**Results for crystals of space group I4/mcm: minimum direct gap and effective electron mass**

We ran r2SCAN calculations in the unnamed plane-wave code for 12 crystals of space group I4/mcm, and the table shows the resulting minimum direct gap and effective electron mass. Keep in mind that the mean atomic mass comes from the chemical formula, not from the calculations.

| crystal | minimum direct gap (eV) | mean atomic mass (u) | electron mass (mₑ) |
|---|---|---|---|
| ScAlO3 | 3.223 | 24 | 1.19 |
| AlGaO3 | 1.150 | 29 | 0.21 |
| AlInO3 | 1.385 | 38 | 0.25 |
| SrZrO3 | 4.302 | 45 | 0.69 |
| LaScO3 | 3.749 | 46 | 0.81 |
| LuScO3 | 3.543 | 54 | 0.38 |
| AlBiO3 | 2.181 | 57 | 0.24 |
| ScBiO3 | 1.651 | 60 | 0.32 |
| SrTaNO2 | 1.208 | 63 | 0.48 |
| GaBiO3 | 2.002 | 65 | 0.26 |
| InAgS2 | 0.868 | 72 | 0.14 |
| NaInTe2 | 1.161 | 98 | 0.25 |

The minimum direct gap spans from 0.868 eV for InAgS2 up to 4.302 eV for SrZrO3. Crystals with a larger effective electron mass tend to have a larger minimum direct gap as well, though not in every case. An example that goes the other way: the effective electron mass of SrTaNO2 (0.48 mₑ) is larger than that of AlBiO3 (0.24 mₑ), and still SrTaNO2 has a smaller minimum direct gap, 1.208 eV compared with 2.181 eV. A further case is ScAlO3 compared with SrZrO3. Here ScAlO3 has the larger effective electron mass, 1.19 mₑ against 0.69 mₑ, and still its minimum direct gap (3.223 eV) is smaller than that of SrZrO3 (4.302 eV). The mean minimum direct gap is 1.138 eV for the 3 crystals that contain indium and 2.557 eV for all the others.